Mean nearest-neighbour distance and surface energy of films with (11-20) faces

The table below lists the mean nearest-neighbour distance and surface energy of 8 films with (11-20) faces, all calculated with PET-OMAD-S in UPET.

| crystal | crystal structure | film | mean nearest-neighbour distance (Å) | surface energy (J/m²) |
|---|---|---|---|---|
| Hg2SeS(11-20) | P3m1 | 4.3 Å | 2.4734 | 0.14 |
| Zr(11-20) | hcp | 6.5 Å | 2.9817 | 1.78 |
| Al2Ga2Sb3As(11-20) | R3m | 10.8 Å | 2.5672 | 0.55 |
| PtTeSe(11-20) | P3m1 | 3.9 Å | 2.4896 | 0.72 |
| ZnCd4Te5(11-20) | R3m | 4.5 Å | 2.6929 | 0.22 |
| ZnCdSe2(11-20) | R3m | 4.1 Å | 2.4204 | 0.28 |
| MgO(11-20) | P6_3/mmc | 3.5 Å | 1.9725 | 1.25 |
| Pd2PtBi3(11-20) | R-3c | 11.2 Å | 2.7834 | 0.66 |

Within this set, knowing the mean nearest-neighbour distance of a crystal said little about its surface energy.